Listed are 9 crystals that contain arsenic together with their mean nearest-neighbour distance, maximum zone-centre phonon frequency without LO shift and minimum optical phonon frequency. The values were calculated in VASP with PBE. The mean atomic mass in the table is not a result of the calculations but follows directly from the chemical formula.

| crystal | mean atomic mass (u) | mean nearest-neighbour distance (Å) | max. phonon at Γ, no LO shift (cm⁻¹) | min. optical phonon at Γ (cm⁻¹) |
|---|---|---|---|---|
| CaFe2AsP (I4mm) | 51.53 | 2.397 | 400.73 | 172 |
| Mg2CdAsP (P3m1) | 53.38 | 2.685 | 287.99 | 106 |
| Ga3AlAs4 (Amm2) | 66.98 | 2.485 | 350.59 | 59 |
| Al3InAs4 (P-4m2) | 61.93 | 2.510 | 364.95 | 57 |
| In4As3P (P-43m) | 89.38 | 2.631 | 278.98 | 51 |
| GaIn2As3 (Imm2) | 87.35 | 2.557 | 234.90 | 50 |
| Ga2BiAs (P-4m2) | 105.84 | 2.602 | 197.35 | 49 |
| KAsF6 (R-3) | 28.50 | 1.924 | 641.09 | 49 |
| TiTl2As2S6 (P-3) | 72.62 | 2.472 | 353.24 | 33 |

With 2.685 Å, Mg2CdAsP shows the largest mean nearest-neighbour distance of the set, while KAsF6, with 1.924 Å, shows the smallest. In general, a higher maximum zone-centre phonon frequency without LO shift goes together with a smaller mean nearest-neighbour distance in this set, although the relation is not strict. The tendency does not hold for Mg2CdAsP and GaIn2As3. With a maximum zone-centre phonon frequency without LO shift of 287.99 cm⁻¹, Mg2CdAsP exceeds GaIn2As3 (234.90 cm⁻¹) in this respect, but its mean nearest-neighbour distance of 2.685 Å is larger than that of GaIn2As3, which is 2.557 Å.